# Calculated density of states near the Fermi level, formation energy and volume per atom for crystals of space group P4/mmm

This entry gives density of states near the Fermi level, formation energy and volume per atom for 6 crystals of space group P4/mmm. The values come from r2SCAN-L calculations in VASP. Mean atomic mass comes from the formula alone, not from the calculations.

\begin{tabular}{lrrrr}
\hline
crystal & mean atomic mass (u) & DOS within 0.2 eV of the Fermi level (states/eV per atom) & formation energy (eV/atom) & volume per atom (Å³) \\
\hline
FeCu & 59.7 & 0.76 & 0.149 & 11.853 \\
AlCu2Mo3 & 73.7 & 0.59 & 0.112 & 14.252 \\
Ta2VMo3 & 116.8 & 0.76 & -0.141 & 16.070 \\
Al3Cu2Rh & 51.8 & 0.35 & -0.480 & 13.148 \\
Al3RhIr2 & 94.7 & 0.24 & -1.010 & 13.481 \\
CaCrO2 & 31.0 & 0.52 & -2.386 & 11.993 \\
\hline
\end{tabular}

Volume per atom ranges from 11.853 Å³ for FeCu to 16.070 Å³ for Ta2VMo3. The volume per atom follows the mean atomic mass in most cases. A higher mean atomic mass tends to mean a larger volume per atom. Compare FeCu with Al3Cu2Rh. FeCu has the higher mean atomic mass (59.7 u against 51.8 u), but its volume per atom is smaller (11.853 Å³ against 13.148 Å³).